## Computed mean nearest-neighbour distance, shear modulus and formation energy for a set of crystals of four elements

For 11 crystals of four elements, the mean nearest-neighbour distance, shear modulus and formation energy were calculated with PET-OMat-S+D3(BJ) using UPET, and the results are collected in the following table. The mean atomic mass listed in the table is obtained from the formula, not from the calculations.

```
crystal	structure	mean atomic mass (u)	mean nearest-neighbour distance (Å)	shear modulus (GPa)	formation energy (eV/atom)
SiGe3Sn2N8	Pm	43	1.84	51.66	-0.1822
Sc6Ga2InN9	P-31m	36	2.19	112.33	-1.4169
Sc9AlIn2N12	C2/m	35	2.20	137.41	-1.6589
Ga5SbAsP3	P1	64	2.40	43.31	-0.2956
AlGa2In2P5	R3m	55	2.40	39.12	-0.3212
Mg4Zn4TeSe7	Pm	65	2.51	18.44	-0.8631
GeSnSe2S2	Pm	69	2.53	18.01	-0.3225
Mg4Zn4Te5Se3	Pm	77	2.58	14.41	-0.6805
InBi2SbS6	Cm	85	2.58	16.84	-0.4323
In4TeSe2S	Pm	97	2.64	13.07	-0.4547
SbAsTe2S	R3m	97	2.84	21.49	-0.1372
```

At 137.41 GPa, the shear modulus of Sc9AlIn2N12 is highest among these crystals, and at 13.07 GPa, that of In4TeSe2S is lowest. The mean atomic mass and the shear modulus broadly move in opposite directions. Where the mean atomic mass is higher, the shear modulus is usually lower. The trend does not hold for every pair. For SbAsTe2S the mean atomic mass is 97 u, higher than the 77 u of Mg4Zn4Te5Se3, but the shear modulus of SbAsTe2S is 21.49 GPa, which is higher than the 14.41 GPa found for Mg4Zn4Te5Se3. Separating the table into the 3 crystals that contain nitrogen and the rest gives mean values of the shear modulus of 100.47 GPa and 23.09 GPa respectively.

Some of these crystals exist only on paper, and calculations of this kind do not reveal whether they can be made.